The following table holds calculated values of the volume per atom, density and formation energy for 13 crystals that contain indium. The calculations were done with PET-MAD-S 1.6 in UPET 0.3.1. The mean atomic mass is not a result of the calculations but follows directly from the formula.

```
crystal,structure,volume per atom (Å³),density (g/cm³),mean atomic mass (u),formation energy (eV/atom)
Sc5InN6,Cmmm,11.515,5.09,35.30,-1.836
Al4GaInN6,Pm,11.380,4.58,31.38,-1.176
Al3Ga4InAs8,P3m1,23.541,4.73,67.13,-0.480
InN,NiAs type,12.939,8.27,64.41,0.233
AlIn3N4,P-43m,14.113,6.29,53.43,-0.456
InAgAu2,Pmm2,18.873,13.56,154.16,-0.122
CsRbInAgBr6,F-43m,33.353,4.58,92.05,-1.465
In2SbP,P4/mmm,24.616,6.45,95.59,0.020
GaInSbP,Cm,27.266,5.14,84.32,-0.234
Al2Ga3In3N8,Cm,12.625,5.92,44.98,-0.628
In2AgBiSe2,I-4m2,31.256,6.24,117.41,-0.325
AlGa2InSb4,R3m,30.572,5.22,96.04,-0.226
AlInAsP,P-4m2,24.257,4.24,61.92,-0.504
```

The highest formation energy in the table is found for InN (0.233 eV/atom), and the lowest for Sc5InN6 (−1.836 eV/atom). Where the formation energy is higher, the density is mostly higher too. This does not hold for AlInAsP and Sc5InN6. The formation energy of AlInAsP is higher (−0.504 eV/atom against −1.836 eV/atom), but its density is lower, at 4.24 g/cm³ against 5.09 g/cm³. The tendency is also broken by AlGa2InSb4 and AlIn3N4. Although a higher formation energy is found for AlGa2InSb4 (−0.226 eV/atom, compared with −0.456 eV/atom for AlIn3N4), its density, 5.22 g/cm³, is lower than the 6.29 g/cm³ of AlIn3N4. The 3 crystals that contain antimony have a mean formation energy of −0.147 eV/atom, and the others one of −0.676 eV/atom.